## Calculated shear modulus, formation energy, bulk modulus and electronic permittivity of crystals of four elements

In the table that follows, each of 6 crystals of four elements is listed with its shear modulus, formation energy, bulk modulus and electronic permittivity, as calculated in VASP 6.6.1 with PBEsol.

| crystal | structure | shear modulus (GPa) | formation energy (eV/atom) | bulk modulus (GPa) | electronic relative permittivity |
|---|---|---|---|---|---|
| SiGeSn2O8 | I-4 | 57.57 | -1.9211 | 199 | 4.8 |
| V2ZnCdO7 | C2 | 23.94 | -2.0215 | 102 | 5.0 |
| Na3Lu2YS6 | C2/m | 33.58 | -1.8620 | 51 | 5.5 |
| MgZnMo2O8 | P2 | 43.25 | -2.1380 | 145 | 5.5 |
| K3Ta2NbO9 | P4/mmm | 126.04 | -2.7215 | 199 | 5.9 |
| Be3CdSeS3 | P3m1 | 40.41 | -0.8219 | 78 | 5.9 |

Of all the crystals in the table, Be3CdSeS3 has the highest formation energy, -0.8219 eV/atom, and K3Ta2NbO9 the lowest, -2.7215 eV/atom. If we order the crystals by formation energy, the bulk modulus mostly decreases along the list, so a higher formation energy tends to come with a lower bulk modulus. SiGeSn2O8 and MgZnMo2O8 go against this tendency. SiGeSn2O8 has the higher formation energy (-1.9211 eV/atom against -2.1380 eV/atom), yet its bulk modulus is higher: 199 GPa against 145 GPa.